We calculated the Debye temperature, bulk modulus and maximum zone-centre phonon frequency without LO shift of 9 crystals that contain chlorine with MACE-MPA-0 in MACE. The results are collected in the table.

```
crystal     structure  elastic Debye temperature (K)  bulk modulus (GPa)  max. phonon at Γ, no LO shift (cm⁻¹)
Li6BrClO2      P4/mmm                            564                57.3                                532.95
Pt2NCl          P-4m2                            166                97.2                                480.96
Li6MnCl8        Fm-3m                            364                34.2                                388.38
Li6ZnCl8        Fm-3m                            343                31.8                                386.39
Li6MgCl8        Fm-3m                            370                31.7                                383.11
CaLi6Cl8        Fm-3m                            359                30.2                                368.92
CsKSnCl6        F-43m                            133                 7.5                                288.56
GaAuAsCl   I2_12_12_1                            147                23.2                                250.15
CsSnPbCl5        Fmmm                            120                 9.8                                235.74
```

Pt2NCl shows the highest bulk modulus in the table, 97.2 GPa, while CsKSnCl6 shows the lowest, 7.5 GPa. Crystals with a higher maximum zone-centre phonon frequency without LO shift mostly have a higher bulk modulus as well. Li6BrClO2 does not follow this tendency: its maximum zone-centre phonon frequency without LO shift is higher than that of Pt2NCl (532.95 cm⁻¹ compared with 480.96 cm⁻¹), yet its bulk modulus is lower (57.3 GPa compared with 97.2 GPa).